Calculated mean nearest-neighbour distance and band gap of crystals that contain magnesium

The table below gives calculated values of the mean nearest-neighbour distance and band gap for 10 crystals that contain magnesium. All calculations used LDA as implemented in SIESTA.

| crystal | structure | mean nearest-neighbour distance (Å) | band gap (eV) |
|---|---|---|---|
| Mg2In2HgSi | Pm | 2.767 | 0.000 |
| MgCu2 | cubic Laves | 2.556 | 0.000 |
| MgCd6O7 | C2/m | 2.257 | 0.000 |
| Mg10GeBi | C2 | 3.032 | 0.000 |
| MgCd3Se2S2 | Cm | 2.497 | 1.199 |
| LiMgAs | half-Heusler | 2.648 | 1.486 |
| MgSnPbBr6 | P312 | 2.744 | 1.673 |
| MgZn2O3 | I4/mmm | 2.087 | 1.952 |
| Mg2SiGeO6 | Cm | 1.812 | 3.317 |
| KMgF3 | cubic perovskite | 2.119 | 7.373 |

A larger band gap mostly goes together with a smaller mean nearest-neighbour distance. Exceptions do occur. MgSnPbBr6 has a larger band gap than MgCd6O7 (1.673 eV against 0.000 eV), yet its mean nearest-neighbour distance is larger (2.744 Å against 2.257 Å). Mg10GeBi shows the largest mean nearest-neighbour distance in the set, 3.032 Å, and Mg2SiGeO6 the smallest, 1.812 Å. Whether each of these crystals can actually be made is not established by such calculations. Some are known only on paper.